### Electron affinity, ionisation energy and minimum direct gap of films that contain arsenic, calculated

This memo covers 9 films that contain arsenic. For each, electron affinity, ionisation energy and minimum direct gap were calculated with PBE0@PBE, using GPAW. The input structures had already been relaxed using r2SCAN.

```
crystal            crystal structure                     film  electron affinity (eV)  ionisation energy (eV)  minimum direct gap (eV)
Al3SbAs2(110)                      –  12 Å, Sb at the surface                   3.745                   5.451                      2.2
Al2GaInSbAs3(010)                 Cm                   10.4 Å                   3.678                   5.715                      2.3
Al4SbAs2P(11-20)                P3m1                   10.2 Å                   3.328                   5.663                      2.5
AlAs(110)                zinc blende                   10.0 Å                   4.012                   6.104                      2.6
Ga3As2P(100)                   I-4m2                   10.0 Å                   3.614                   5.763                      2.6
Ga3AlAs4(11-20)                 P3m1                   10.0 Å                   3.321                   5.911                      2.7
GaAs(11-20)                 wurtzite                    8.1 Å                   3.152                   5.897                      2.9
Al3As2P(010)                    Imm2                   11.9 Å                   3.764                   6.189                      2.9
Al2BAsP2(100)                   Imm2                    3.7 Å                   3.169                   6.566                      3.5
```

Crystals with a larger minimum direct gap mostly have a higher ionisation energy as well. Compare GaAs(11-20) and AlAs(110). Minimum direct gap: 2.9 eV and 2.6 eV. Ionisation energy: 5.897 eV and 6.104 eV. So GaAs(11-20) has the larger minimum direct gap but the lower ionisation energy. The ionisation energy ranges from 5.451 eV for Al3SbAs2(110) to 6.566 eV for Al2BAsP2(100).